## Crystals that contain indium compared by mean nearest-neighbour distance and elastic constant C33

For 12 crystals that contain indium, the table gives the mean nearest-neighbour distance and elastic constant C33 that PET-OMAD-S calculations in UPET 0.3.1 yield.

| crystal | structure | mean nearest-neighbour distance (Å) | C33 (GPa) |
|---|---|---|---|
| RbInTe2 | I4/mcm | 3.0383 | 42.6 |
| InCuTe2 | I-42d | 2.6248 | 63.3 |
| Al2Ga2InAs5 | I-4m2 | 2.4782 | 92.0 |
| InAg9AuSn | P4mm | 2.8894 | 130.9 |
| In3Os | P4_2/mnm | 2.6637 | 137.6 |
| InBSbAs | R3m | 2.2690 | 158.1 |
| In3BP4 | R3m | 2.3278 | 166.8 |
| In3Pd2 | P-3m1 | 2.7317 | 195.2 |
| Ga2In2AsN3 | R3m | 2.0617 | 214.7 |
| InB3P4 | P-4m2 | 2.0500 | 229.7 |
| AlGaInN3 | P3m1 | 1.9501 | 349.6 |
| Al3InN4 | I4/mmm | 2.0454 | 398.5 |

The mean nearest-neighbour distance ranges from 1.9501 Å for AlGaInN3 to 3.0383 Å for RbInTe2. As a rule, the elastic constant C33 is lower where the mean nearest-neighbour distance is larger. In3Pd2 runs against this tendency: its mean nearest-neighbour distance is larger than that of Al2Ga2InAs5 (2.7317 Å against 2.4782 Å), yet its elastic constant C33 is higher (195.2 GPa against 92.0 GPa). Another exception comes from InAg9AuSn and InCuTe2. The mean nearest-neighbour distance of InAg9AuSn is larger (2.8894 Å versus 2.6248 Å), yet InAg9AuSn has a higher elastic constant C33 than InCuTe2, with 130.9 GPa compared with 63.3 GPa. With 2.0617 Å and 2.0454 Å, Ga2In2AsN3 and Al3InN4 almost match in mean nearest-neighbour distance, yet they reach an elastic constant C33 of 214.7 GPa and 398.5 GPa.